Listed here are 8 crystals that contain oxygen with their minimum optical phonon frequency, mean nearest-neighbour distance and maximum zone-centre phonon frequency without LO shift. These are calculated values, obtained with LDA in SIESTA 5.4.2, not measurements.

| crystal | structure | min. optical phonon at Γ (cm⁻¹) | mean nearest-neighbour distance (Å) | max. phonon at Γ, no LO shift (cm⁻¹) |
|---|---|---|---|---|
| BaRuO3 | cubic perovskite | 152.68 | 2.14 | 570.93 |
| Bi2O3 | Fd-3m | 45.39 | 2.17 | 585.10 |
| SrRu2O6 | P-31m | 90.67 | 1.98 | 678.63 |
| NaTaO2 | P6_3/mmc | 62.61 | 2.16 | 684.93 |
| Ba2TaBiO6 | I4/m | −30.43 | 2.16 | 789.64 |
| Sr2ZrPbO6 | P4/mmm | −186.62 | 2.23 | 815.25 |
| K2TaNbO6 | P4/mmm | −62.95 | 2.14 | 862.51 |
| WMoO6 | Pmm2 | −252.22 | 1.82 | 998.93 |

Of the crystals listed, BaRuO3 has the highest minimum optical phonon frequency, at 152.68 cm⁻¹, and WMoO6 has the lowest minimum optical phonon frequency, at −252.22 cm⁻¹. Broadly, the maximum zone-centre phonon frequency without LO shift moves against the minimum optical phonon frequency: a higher minimum optical phonon frequency mostly goes with a lower maximum zone-centre phonon frequency without LO shift. SrRu2O6 and Bi2O3 show an exception. The minimum optical phonon frequency is higher for SrRu2O6 (90.67 cm⁻¹, against 45.39 cm⁻¹ for Bi2O3), yet the maximum zone-centre phonon frequency without LO shift of SrRu2O6 is higher: 678.63 cm⁻¹ against 585.10 cm⁻¹. When checking the phonon frequencies below, look first for negative entries. Each of them marks an imaginary frequency, which means the structure is not stable in the form listed.